**Band gap and ionisation energy across films that contain antimony**

This data set contains 7 films that contain antimony. For each, SIESTA 5.4.2 with PBEsol+D3(BJ) provides the calculated band gap and ionisation energy. We take the crystal structures from relaxations carried out with PBEsol.

| crystal | crystal structure | film | band gap (eV) | ionisation energy (eV) |
|---|---|---|---|---|
| Ga2InSb2P(100) | I-4m2 | 4.3 Å | 0.4 | 4.46 |
| Al2B2SbAs3(010) | Cm | 9.3 Å | 0.5 | 4.84 |
| Ga4InSb4P(010) | Cm | 8.6 Å | 0.8 | 4.58 |
| In5Sb3AsP(11-20) | R3m | 8.9 Å | 0.9 | 4.69 |
| Al3SbAs2(100) | Imm2 | 8.3 Å | 1.0 | 5.10 |
| AlGa2Sb3(100) | Imm2 | 4.3 Å | 1.2 | 4.83 |
| Sb2O3(001) | Pccn | 8.1 Å | 2.0 | 5.60 |

Ga2InSb2P(100) shows the lowest ionisation energy (4.46 eV), while Sb2O3(001) shows the highest (5.60 eV). The band gap and the ionisation energy tend to rise together: a larger band gap usually comes with a higher ionisation energy. In5Sb3AsP(11-20) breaks the pattern relative to Al2B2SbAs3(010). Its band gap is larger (0.9 eV against 0.5 eV), while its ionisation energy is lower (4.69 eV against 4.84 eV). The mean ionisation energy is 4.58 eV among the 3 crystals that contain indium and 5.09 eV among the others.